### Films that contain aluminium: electron affinity, minimum direct gap and mean nearest-neighbour distance

For 12 films that contain aluminium, the electron affinity, minimum direct gap and mean nearest-neighbour distance were calculated in VASP at the PBEsol level and are listed in the table.

| crystal | crystal structure | film | electron affinity (eV) | minimum direct gap (eV) | mean nearest-neighbour distance (Å) |
|---|---|---|---|---|---|
| Sc4AlN5(010) | Immm | 6.7 Å | 3.4 | 0.3 | 2.1466 |
| Al5InAs6(010) | Cm | 6.1 Å | 5.1 | 0.4 | 2.4650 |
| ScAlN2(010) | C2/m | 6.0 Å | 2.7 | 1.2 | 1.9404 |
| Al2InAs3(100) | I-4m2 | 8.2 Å | 4.2 | 1.4 | 2.4765 |
| ScAlTeC(11-20) | R3m | 3.8 Å | 3.7 | 1.4 | 2.2028 |
| Al2GaP3(010) | Imm2 | 17.4 Å | 4.5 | 1.6 | 2.3510 |
| Al4As3P(10-10) | – | 14 Å, P at the surface | 4.0 | 1.6 | 2.3973 |
| YSc2AlN4(010) | Cm | 6.3 Å | 2.1 | 1.7 | 1.9664 |
| Al2CO(11-20) | P-6m2 | 5.2 Å | 3.1 | 2.5 | 1.9338 |
| Al2B3SbN6(11-20) | – | 9 Å, Sb at the surface | 1.9 | 3.2 | 1.6142 |
| AlN(001) | rock salt | 10.1 Å | 1.4 | 3.4 | 2.0121 |
| Li4TaAlO6(010) | Amm2 | 10.3 Å | 1.9 | 3.5 | 1.8574 |

Sorting by minimum direct gap roughly reverses the order by electron affinity: a larger minimum direct gap mostly goes with a smaller electron affinity. Al2GaP3(010) and Sc4AlN5(010) break the pattern. Al2GaP3(010) has the larger minimum direct gap, 1.6 eV to 0.3 eV, but its electron affinity is larger, 4.5 eV to 3.4 eV. Of all entries, Li4TaAlO6(010) reaches the largest minimum direct gap with 3.5 eV, while Sc4AlN5(010) stays at 0.3 eV, the smallest value listed.